For 10 point defects in crystals that contain indium, the outward shift of the neighbours, defect formation energy and maximum shift of a host atom were calculated with PBEsol using VASP 6.6.1, and the values are given below.

```
crystal,crystal structure,defect,mean outward shift of neighbours (Å),defect formation energy (eV),max. shift of a host atom (Å)
AlGaIn2O6,Cm,"Al-on-In antisite (7-fold site), cell of 30 atoms",-0.11,-3.268,0.3
ScAlInN3,P3m1,"Sc vacancy, cell of 23 atoms",0.10,8.912,0.1
GaInAs2,R3m,"Ga-on-As antisite (next to 1 Ga and 3 In), cell of 28 atoms",-0.03,1.821,0.1
GaIn3N4,P3m1,"In vacancy (site 1 of 3), cell of 31 atoms",0.18,6.387,0.3
Sc6InN7,R-3m,"Sc vacancy (site 1 of 3), cell of 41 atoms",0.15,9.730,0.2
In2SbAs,R3m,"As-on-In antisite (next to 1 As and 3 Sb), cell of 28 atoms",-0.04,1.051,0.1
InAlN2,I-42d,"In vacancy, cell of 31 atoms",0.34,5.740,0.3
AlIn4Sb3As2,R3m,"Sb-on-As antisite (next to 3 Al and 1 In), cell of 30 atoms",0.14,0.120,0.2
GaIn5Sb3As3,Pm,"As-on-Sb antisite (site 1 of 3), cell of 24 atoms",-0.12,-0.274,0.1
InAg3,P-3m1,"Ag vacancy (next to 12 Ag), cell of 35 atoms",-0.03,1.105,0.1
```

Of all entries, the Sc vacancy in Sc6InN7 has the highest defect formation energy, at 9.730 eV, while the Al-on-In antisite in AlGaIn2O6 has the lowest, at -3.268 eV. Where the defect formation energy is higher, the outward shift of the neighbours is mostly larger too. Against the trend, a higher defect formation energy is found for the Ga-on-As antisite in GaInAs2 than for the Sb-on-As antisite in AlIn4Sb3As2 (1.821 eV and 0.120 eV), whereas the outward shift of the neighbours of the Ga-on-As antisite in GaInAs2 is smaller: -0.03 Å, compared with 0.14 Å. All defects are neutral. Their energies are given for atoms exchanged with the pure elements.